Values of volume per atom, density and formation energy are given for 15 crystals that contain tungsten. All were calculated with PET-OMat-S in UPET 0.3.1.

\begin{tabular}{lrrr}
\hline
crystal & volume per atom (Å³) & density (g/cm³) & formation energy (eV/atom) \\
\hline
TiWSi2Ge2 (F222) & 14.7 & 8.14 & -0.2730 \\
W2MoSi4Ge2 (C2/m) & 14.2 & 9.37 & -0.2344 \\
TiWGe (P-62m) & 15.9 & 10.58 & -0.2838 \\
HfTaW2Si4 (Pm) & 15.3 & 11.40 & -0.2824 \\
NbWMo (I4mm) & 16.7 & 12.37 & -0.0763 \\
Nb2W3C2N3 (Pm) & 10.7 & 12.41 & -0.5676 \\
Rh7W (Fm-3m) & 14.2 & 13.19 & -0.1045 \\
TaW2MoN4 (Amm2) & 10.5 & 13.88 & -0.5283 \\
TiW2 (C2/m) & 16.1 & 14.24 & -0.0649 \\
Ta2W2CN3 (P3m1) & 10.8 & 15.12 & -0.6495 \\
W3Mo2 (I4/mmm) & 16.0 & 15.41 & -0.0047 \\
AgW2 (CdI2 type) & 16.4 & 16.00 & 0.5578 \\
V3Ir4W (Imm2) & 14.3 & 16.08 & -0.4207 \\
NbW3 (R-3m) & 16.6 & 16.11 & -0.0445 \\
Au7W (Fm-3m) & 17.7 & 18.29 & 0.3329 \\
\hline
\end{tabular}

Across the table, the volume per atom ranges from 10.5 Å³ for TaW2MoN4 to 17.7 Å³ for Au7W. The table shows a tendency for the volume per atom to be larger in crystals whose formation energy is higher. Against the trend, Rh7W, although its formation energy (-0.1045 eV/atom) is higher than that of TiWGe (-0.2838 eV/atom), has a volume per atom of 14.2 Å³, which is smaller than the 15.9 Å³ of TiWGe.

These results do not indicate whether every crystal listed can be made. Some of them exist only on paper.